**Values of work function and density of states near the Fermi level in a set of films with (001) faces that contain silicon**

Below are revPBE values of work function and density of states near the Fermi level for 6 films with (001) faces that contain silicon, all calculated with SIESTA. The structures had been relaxed with PBEsol before these calculations.

```
crystal,crystal structure,film,work function (eV),DOS within 0.2 eV of the Fermi level (states/eV per atom)
Si(001),I4_1/amd,10.5 Å,4.210,0.34
CoNiSi2(001),P2_1,8.8 Å,4.478,0.49
CoPdSi2(001),P2_1,9.2 Å,4.545,0.57
NiSi(001),Pnma,5.5 Å,4.047,0.58
NbIrSi(001),Pnma,7.3 Å,4.143,0.75
TiSiGe(001),C2/c,8.6 Å,3.493,0.80
```

Across the table, a higher density of states near the Fermi level generally occurs with a smaller work function. Compared with Si(001), CoPdSi2(001) has a higher density of states near the Fermi level (0.57 states/eV per atom versus 0.34 states/eV per atom) and yet a larger work function (4.545 eV versus 4.210 eV). The highest density of states near the Fermi level in the table belongs to TiSiGe(001) (0.80 states/eV per atom), the lowest density of states near the Fermi level to Si(001) (0.34 states/eV per atom).